### Table of work function and density of states near the Fermi level for films with (001) faces that contain silicon

Here we collect the work function and density of states near the Fermi level of 10 films with (001) faces that contain silicon. The values come from calculations with PBE, run in CP2K.

```
crystal,crystal structure,film,work function (eV),DOS within 0.2 eV of the Fermi level (states/eV per atom)
CoNi2RuSi2Ge2(001),–,"9 Å, Ru at the surface",4.6,0.42
LaNiSi2(001),Cmcm,6.2 Å,3.8,0.73
NiPdSi2(001),P2_1/m,5.9 Å,4.5,0.54
NiSi(001),Pnma,11.2 Å,4.5,0.41
TiNi4Si2Ge(001),–,"12 Å, Ti at the surface",3.9,0.67
MoSiGe(001),Cmcm,11.6 Å,4.2,0.58
TiIrSi2(001),P2_1/m,12.0 Å,5.0,0.58
W2Si3Ge(001),Imma,12.0 Å,4.5,0.55
WSiAs(001),–,"8 Å, As at the surface",4.7,0.72
CoPdSi2(001),P2_1,9.3 Å,4.8,0.59
```

The work function and the density of states near the Fermi level show no clear relation in this table. Among these crystals, 5 contain nickel. Their mean work function is 4.3 eV. For the rest it is 4.6 eV.